We calculated the Young's modulus, net spin moment per atom and longitudinal speed of sound for 6 crystals with the cubic perovskite structure, using r2SCAN in the unnamed plane-wave code, and collected the results in the table that follows.

```
crystal	Young's modulus (GPa)	net moment per atom (μB)	longitudinal speed of sound (km/s)
BaRuO3	255.84	0.5	6.493
MnHgO3	231.38	0.6	5.811
CaRuO3	227.30	0.4	7.624
RuPbO3	219.96	0.4	5.612
RbMnF3	87.59	0.0	5.185
KMnF3	82.39	0.0	5.756
```

Looking across the table, a higher longitudinal speed of sound tends to come with a higher Young's modulus. Compare CaRuO3 with BaRuO3. The longitudinal speed of sound is higher for CaRuO3 (7.624 km/s against 6.493 km/s), but the Young's modulus of CaRuO3 is lower (227.30 GPa against 255.84 GPa).

The longitudinal speed of sound of MnHgO3 is 5.811 km/s and that of KMnF3 is 5.756 km/s, about the same. Their Young's moduli, though, come out quite different: 231.38 GPa and 82.39 GPa. The mean longitudinal speed of sound is 6.576 km/s for the 3 crystals that contain ruthenium and 5.584 km/s for all the rest.